### Elastic constant C11 and effective electron mass of crystals of space group P4/mmm

The table holds 16 crystals of space group P4/mmm. It lists their elastic constant C11 and effective electron mass. VASP was used to compute these with PBEsol.

```
crystal	C11 (GPa)	electron mass (mₑ)
YHF2	218.77	1.8
Sr2NbAlO6	358.76	0.8
LaSc2S4I	88.66	0.8
YScAl2O6	406.97	0.7
SrHf2PbO6	364.25	0.6
RbN3	33.71	0.6
CaLi4Se2I2	40.18	0.6
Rb2CaZnF6	117.00	0.5
BaSrTi2O6	340.22	0.5
NaLiH2	66.38	0.4
Cs3RbIBrCl2	29.43	0.4
Ba3Hf2PbO9	306.56	0.3
Sc2AlGaN4	461.29	0.3
HfSnPb2O6	320.88	0.3
Li5GaTeN2	61.96	0.2
SrCaSn2O6	311.80	0.2
```

The elastic constant C11 does not follow the effective electron mass in any clear way here. Of all crystals here, Sc2AlGaN4 has the highest elastic constant C11. Its value is 461.29 GPa. The lowest elastic constant C11 is that of Cs3RbIBrCl2, at 29.43 GPa.